The table below lists mean nearest-neighbour distance and density for 14 crystals of space group R3m, calculated with SevenNet-l3i5 in SevenNet 0.13.0. Mean atomic mass comes from the formula alone, not from the calculations.

```
crystal         mean nearest-neighbour distance (Å)  mean atomic mass (u)  density (g/cm³)
Si3Sn                                        2.4438                    51            3.518
Si2GeSn                                      2.4821                    62            4.178
AlIn3AsP3                                    2.5374                    67            4.363
Zn5Cd2SeS6                                   2.3983                    59            4.383
MgZnTe2                                      2.7195                    86            4.465
AlIn3As2P2                                   2.5575                    73            4.582
InAlSb2                                      2.7388                    96            4.825
Mg2CuGeO4                                    2.1179                    31            4.901
In5As3P2                                     2.6185                    86            5.040
Mg2Sn2As3                                    2.7573                    73            5.067
BaSr2Zr2Nb2O12                               2.1481                    46            5.165
AlInBi2                                      2.8503                   140            6.258
YBiTeSe                                      3.0159                   126            6.878
HfNbCN                                       2.2505                    74           10.580
```

There is a positive tendency between mean atomic mass and mean nearest-neighbour distance. Where the mean atomic mass is higher, the mean nearest-neighbour distance is mostly larger too. In5As3P2 goes against this: its mean atomic mass is higher than that of Mg2Sn2As3 (86 u against 73 u), yet its mean nearest-neighbour distance is smaller (2.6185 Å against 2.7573 Å). A further exception is HfNbCN against Si2GeSn. HfNbCN has 74 u for mean atomic mass and Si2GeSn has 62 u, so HfNbCN has the higher mean atomic mass, while the mean nearest-neighbour distance of HfNbCN (2.2505 Å) is smaller than that of Si2GeSn (2.4821 Å). Of all entries, YBiTeSe has the largest mean nearest-neighbour distance, at 3.0159 Å. Mg2CuGeO4 has the smallest, at 2.1179 Å. Not all of these crystals are necessarily makeable. The calculations don't address that, and some exist only on paper.